**Films with (111) faces: mean nearest-neighbour distance and surface energy**

This entry holds the mean nearest-neighbour distance and surface energy of 9 films with (111) faces, as calculated with PET-OMat-S in UPET.

```json
[
  {"crystal": "Pd(111)", "crystal structure": "fcc", "film": "13.4 Å", "mean nearest-neighbour distance (Å)": 2.782, "surface energy (J/m²)": 1.267},
  {"crystal": "TiAl3(111)", "crystal structure": "Cu3Au type", "film": "11.4 Å", "mean nearest-neighbour distance (Å)": 2.741, "surface energy (J/m²)": 1.034},
  {"crystal": "K2PtBr6(111)", "crystal structure": "Fm-3m", "film": "12.2 Å", "mean nearest-neighbour distance (Å)": 2.735, "surface energy (J/m²)": 0.037},
  {"crystal": "NbZn3(111)", "crystal structure": "Cu3Au type", "film": "4.5 Å", "mean nearest-neighbour distance (Å)": 2.600, "surface energy (J/m²)": 1.430},
  {"crystal": "Cu3Pd(111)", "crystal structure": "Cu3Au type", "film": "6.4 Å", "mean nearest-neighbour distance (Å)": 2.587, "surface energy (J/m²)": 1.399},
  {"crystal": "TiCo3(111)", "crystal structure": "Cu3Au type", "film": "6.1 Å", "mean nearest-neighbour distance (Å)": 2.507, "surface energy (J/m²)": 2.264},
  {"crystal": "CoSi2(111)", "crystal structure": "fluorite", "film": "15.4 Å", "mean nearest-neighbour distance (Å)": 2.310, "surface energy (J/m²)": 1.280},
  {"crystal": "Fe(111)", "crystal structure": "fcc", "film": "3.9 Å", "mean nearest-neighbour distance (Å)": 2.256, "surface energy (J/m²)": 2.616},
  {"crystal": "Be2B(111)", "crystal structure": "antifluorite", "film": "7.9 Å", "mean nearest-neighbour distance (Å)": 1.938, "surface energy (J/m²)": 1.456}
]
```

Broadly, a higher surface energy comes with a smaller mean nearest-neighbour distance in this table, although the pattern is not strict. For Pd(111) and K2PtBr6(111) the order is different: Pd(111) has the higher surface energy (1.267 J/m² versus 0.037 J/m²), while its mean nearest-neighbour distance (2.782 Å) is larger than that of K2PtBr6(111) (2.735 Å). Fe(111) has the highest surface energy here, at 2.616 J/m², and K2PtBr6(111) the lowest, at 0.037 J/m².